**Calculated density and volume per atom, crystals of space group P3m1**

The density and volume per atom given here for 14 crystals of space group P3m1 came from PET-OMat-S calculations run in UPET. Unlike the other columns, the mean atomic mass came directly from the formula of each crystal.

| crystal | mean atomic mass (u) | density (g/cm³) | volume per atom (Å³) |
|---|---|---|---|
| AlB5N6 | 14 | 3.40 | 6.712 |
| SiC5 | 15 | 3.35 | 7.291 |
| Fe2Co7Ni | 58 | 8.98 | 10.784 |
| Co7Rh3 | 72 | 10.01 | 11.969 |
| Fe2NiPt | 91 | 11.84 | 12.816 |
| Al2Ga2AsN3 | 39 | 4.78 | 13.472 |
| Ti3Nb5C4 | 55 | 6.64 | 13.671 |
| AlIn3N4 | 53 | 6.04 | 14.678 |
| CrCdTeS | 81 | 6.04 | 22.269 |
| Al3Ga2InAs6 | 65 | 4.42 | 24.579 |
| CdPb2SeS2 | 112 | 7.17 | 25.857 |
| BeCdTeSe | 82 | 5.19 | 26.214 |
| Ga2InSb2P | 88 | 5.04 | 29.035 |
| ZnCd5Te6 | 116 | 5.47 | 35.220 |

At the two ends of the range of volume per atom stood ZnCd5Te6 with 35.220 Å³ and AlB5N6 with 6.712 Å³. In most pairs of crystals, the one with the larger volume per atom also had the higher mean atomic mass. An example that did not follow was Al3Ga2InAs6 against Fe2NiPt. The volume per atom was 24.579 Å³ for Al3Ga2InAs6 and 12.816 Å³ for Fe2NiPt, yet the mean atomic mass of Al3Ga2InAs6 (65 u) was lower than that of Fe2NiPt (91 u). Averaged over the 4 crystals that contain cadmium, the volume per atom was 27.390 Å³. For the remaining crystals the mean was 14.501 Å³.